### Work function and surface energy calculated for films that contain tungsten

PBEsol calculations with Quantum ESPRESSO were performed for 10 films that contain tungsten, and the resulting work function and surface energy are given in the table.

| crystal | crystal structure | film | work function (eV) | surface energy (J/m²) |
|---|---|---|---|---|
| HfWN2(10-10) | P-3m1 | 10.1 Å | 3.25 | 0.5 |
| ZrWC2(11-20) | P-6m2 | 9.3 Å | 3.89 | 3.6 |
| ZrTi2WC4(11-20) | R-3m | 4.7 Å | 3.98 | 3.5 |
| TiWSi2(100) | Imm2 | 7.7 Å | 4.00 | 2.4 |
| TaWGe4(100) | Cmmm | 9.4 Å | 4.31 | 2.0 |
| WSi2(0001) | P6_222 | 8.8 Å | 4.36 | 2.2 |
| WMoSi4(110) | P4/mmm | 9.0 Å | 4.38 | 2.5 |
| Nb2W3(110) | C2/m | 12.8 Å | 4.39 | 3.4 |
| TiW6(110) | C2/m | 13.0 Å | 4.59 | 3.8 |
| WGe2(001) | I4/mmm | 8.2 Å | 4.61 | 1.8 |

With 3.8 J/m², the surface energy of TiW6(110) is the highest in the set. The lowest surface energy, 0.5 J/m², is calculated for HfWN2(10-10). Within this table, the surface energy shows no systematic dependence on the work function.

Although the work functions of TiW6(110) and WGe2(001) are almost equal, at 4.59 eV and 4.61 eV, their surface energies differ markedly, at 3.8 J/m² and 1.8 J/m². The mean surface energy is 3.2 J/m² for the 3 members that contain titanium and 2.3 J/m² for the remainder of the set.